Maximum zone-centre phonon frequency without LO shift and formation energy of crystals that contain germanium

The table lists maximum zone-centre phonon frequency without LO shift and formation energy for 12 crystals that contain germanium, calculated with MACE-MPA-0 in MACE 0.3.16. The mass column is derived from the formula alone.

\begin{tabular}{lrrr}
\hline
crystal & mean atomic mass (u) & max. phonon at Γ, no LO shift (cm⁻¹) & formation energy (eV/atom) \\
\hline
La2TiGeO7 (Cmc2\_1) & 46 & 828.96 & -3.093 \\
HfGeO4 (P-42\_1m) & 53 & 779.85 & -2.674 \\
HfGeSn2O8 (Cmm2) & 51 & 750.20 & -2.240 \\
Si2GeSnO8 (Imm2) & 31 & 872.47 & -2.200 \\
HfTi2Ge3O9 (P4/mmm) & 42 & 793.62 & -2.155 \\
GaInSiGeO7 (P1) & 36 & 1001.11 & -2.126 \\
PdPt5SiGe2 (Pm) & 139 & 349.76 & -0.463 \\
Ru2SiGe (P2\_1/m) & 76 & 360.86 & -0.442 \\
HfTiGe2 (Pmma) & 93 & 224.89 & -0.438 \\
Pd2PtRuGe4 (Pm) & 100 & 224.20 & -0.425 \\
HfSi4GeP8 (I-4) & 44 & 437.67 & -0.102 \\
TaSi4Ge4C (Imm2) & 60 & 472.88 & 0.187 \\
\hline
\end{tabular}

At the top of the maximum zone-centre phonon frequency without LO shift range is GaInSiGeO7 with 1001.11 cm⁻¹. At the bottom is Pd2PtRuGe4 with 224.20 cm⁻¹. As a rule, the mean atomic mass is lower in crystals whose maximum zone-centre phonon frequency without LO shift is higher. An exception: HfGeO4 has a higher maximum zone-centre phonon frequency without LO shift than HfSi4GeP8 (779.85 cm⁻¹, 437.67 cm⁻¹), while its mean atomic mass of 53 u is higher than the 44 u of HfSi4GeP8. Averaged over the 6 crystals that contain oxygen, maximum zone-centre phonon frequency without LO shift is 837.70 cm⁻¹. Over the remaining crystals it is 345.04 cm⁻¹.